### Point defects in crystals that contain oxygen: distance to the site's neighbours and gap between filled and empty levels

We used VASP with PBE+D3(BJ) to calculate the distance to the site's neighbours and gap between filled and empty levels of 8 point defects in crystals that contain oxygen. The table shows what came out.

\begin{tabular}{lrrrr}
\hline
crystal & crystal structure & defect & mean distance to neighbours (Å) & gap between filled and empty levels (eV) \\
\hline
HfO2 & CdI2 type & As-doped, cell of 27 atoms & 2.7307 & 0.00 \\
SnO & Pmn2\_1 & 12.5\% F, −0.5\% biaxial strain in the (010) plane & 2.3798 & 0.00 \\
ZnSn3O4 & I4mm & 8.33\% Sb & 2.1170 & 0.00 \\
NiO2 & P-3m1 & Au-doped, −0.5\% biaxial strain in the (0001) plane, cell of 27 atoms & 2.0048 & 0.00 \\
SiO2 & I4/mcm & Ge-doped, cell of 24 atoms & 1.7974 & 4.17 \\
VAsO5 & Pmn2\_1 & P-doped, cell of 28 atoms & 1.6868 & 1.47 \\
SnP2O6 & R3 & 25\% Si & 1.6082 & 0.23 \\
H2O & I4\_1/amd & 25\% N & 1.0397 & 1.62 \\
\hline
\end{tabular}

The 3 crystals that contain tin have a mean gap between filled and empty levels of 0.08 eV, compared with 1.45 eV for the others. Crystals with a larger distance to the site's neighbours mostly have a smaller gap between filled and empty levels. One case that goes against this is Ge-doped SiO2 compared with SnP2O6 with 25% Si. With a distance to the site's neighbours of 1.7974 Å against 1.6082 Å, Ge-doped SiO2 has the larger distance to the site's neighbours, but its gap between filled and empty levels of 4.17 eV is larger than the 0.23 eV of SnP2O6 with 25% Si.